The table below gives the change in volume per atom, distance to the site's neighbours and maximum atomic spin moment of 7 point defects in crystals that contain silicon. All values were obtained from r2SCAN calculations carried out in the unnamed code.

```
crystal    crystal structure                      defect  change in volume (%)  mean distance to neighbours (Å)  max. spin moment of an atom (μB)
WSi2                  I4/mmm   V-doped, cell of 27 atoms                  0.99                           2.6366                               1.2
WMoSi2Ge2               Amm2  Mn-doped, cell of 36 atoms                 -0.61                           2.6215                               2.0
UOs2Si2               I4/mmm  As-doped, cell of 40 atoms                  0.37                           2.4516                               2.2
SiC              zinc blende  Cd-doped, cell of 54 atoms                  1.85                           2.1569                               0.2
HfSiC2                 P-4m2   B-doped, cell of 32 atoms                  0.94                           2.1542                               0.3
SiO2                    C2/c  Yb-doped, cell of 36 atoms                  7.43                           2.0237                               1.1
MgSiO3                   R-3  Ga-doped, cell of 40 atoms                  1.97                           1.9553                               0.1
```

The largest maximum atomic spin moment in the table is that of As-doped UOs2Si2 (2.2 μB), and the smallest is that of Ga-doped MgSiO3 (0.1 μB). A larger maximum atomic spin moment is, on the whole, accompanied by a larger distance to the site's neighbours. The comparison of As-doped UOs2Si2 with V-doped WSi2 runs counter to this trend. Although As-doped UOs2Si2 has the larger maximum atomic spin moment of the two (2.2 μB against 1.2 μB), its distance to the site's neighbours is smaller (2.4516 Å against 2.6366 Å).